Crystals of space group F-43m that contain oxygen and their calculated transverse speed of sound and lattice parameter a

The table below collects the transverse speed of sound and lattice parameter a of 10 crystals of space group F-43m that contain oxygen, all of which were calculated at the SevenNet-0+D3(BJ) level with SevenNet.

| crystal | transverse speed of sound (km/s) | a (Å) |
|---|---|---|
| MgZnGa4O8 | 3.44 | 8.403 |
| Mg4SiSnO8 | 4.26 | 8.366 |
| MgGa4CdO8 | 3.11 | 8.557 |
| Cd4SiSnO8 | 2.38 | 9.010 |
| SiCO4 | 5.59 | 6.887 |
| MgZnAl4O8 | 4.72 | 8.116 |
| SnSiO4 | 3.01 | 8.167 |
| MgIn4CdO8 | 2.58 | 9.146 |
| MgZnIn4O8 | 2.80 | 8.998 |
| BaSrTiSnO6 | 3.91 | 8.090 |

The data suggest that the transverse speed of sound is generally lower in crystals whose lattice parameter a is larger. One departure from the trend concerns MgZnGa4O8 and SnSiO4. Although the lattice parameter a of MgZnGa4O8 is larger, at 8.403 Å compared with 8.167 Å, its transverse speed of sound is higher, 3.44 km/s against 3.01 km/s. A similar lattice parameter a does not guarantee a similar transverse speed of sound: MgZnAl4O8 and SnSiO4, with 8.116 Å and 8.167 Å, have transverse speeds of sound of 4.72 km/s and 3.01 km/s. Some of the crystals considered here exist only on paper, and calculations of this kind do not reveal whether all of them can be made.